## Computed maximum shift of a host atom, maximum gap near the Fermi level and maximum atomic spin moment for a set of indium vacancies in crystals that contain oxygen

Using the unnamed code, we computed the maximum shift of a host atom, maximum gap near the Fermi level and maximum atomic spin moment of 7 indium vacancies in crystals that contain oxygen at the r2SCAN level. The results are listed in the table.

```
crystal,crystal structure,defect,max. shift of a host atom (Å),max. gap near the Fermi level (eV),max. spin moment of an atom (μB)
GaInCu2O4,Pmma,"In vacancy, cell of 31 atoms",0.1,0.36,0.27
In2O3,Pbca,"In vacancy (site 1 of 2), cell of 39 atoms",0.4,0.51,0.78
GaInO3,R-3,"In vacancy, cell of 39 atoms",0.2,1.77,0.63
ScInO3,P6_3/mmc,"In vacancy, cell of 29 atoms",1.3,2.90,0.27
TaInO4,P2/c,"In vacancy, cell of 23 atoms",0.3,3.01,0.64
InBO3,R-3c,"In vacancy, cell of 39 atoms",0.1,3.35,0.22
Sc2AlInO6,R3,"In vacancy, cell of 39 atoms",0.3,3.68,0.57
```

Within this set, the maximum gap near the Fermi level and the maximum atomic spin moment show no clear relation to each other. With a maximum gap near the Fermi level of 3.68 eV, the In vacancy in Sc2AlInO6 stands at the upper end of the range, while the In vacancy in GaInCu2O4, at 0.36 eV, marks the lower end.